Crystals of space group I4/mmm, Fermi velocity and density of states near the Fermi level

I calculated the Fermi velocity and density of states near the Fermi level of 6 crystals of space group I4/mmm with LDA in CP2K, and the table below lists the results. The geometries come from an earlier relaxation with PBE. Mean atomic masses follow from the formulas and are given here only for comparison.

| crystal | mean Fermi velocity (×10⁵ m/s) | DOS within 0.2 eV of the Fermi level (states/eV per atom) | mean atomic mass (u) |
|---|---|---|---|
| Zr2Zn | 3.192 | 1.105 | 83 |
| Fe2Ni | 3.615 | 0.808 | 57 |
| TiAl3 | 4.571 | 0.444 | 32 |
| MoN | 4.757 | 0.474 | 55 |
| ScCu3 | 4.914 | 0.484 | 59 |
| YC2 | 9.460 | 0.260 | 38 |

YC2 has the highest Fermi velocity in the table, 9.460 ×10⁵ m/s, and Zr2Zn the lowest, 3.192 ×10⁵ m/s. Crystals with a higher density of states near the Fermi level mostly have a lower Fermi velocity, though not without exceptions. Compare ScCu3 with TiAl3: the first has the higher density of states near the Fermi level (0.484 states/eV per atom against 0.444 states/eV per atom) and still the higher Fermi velocity (4.914 ×10⁵ m/s against 4.571 ×10⁵ m/s).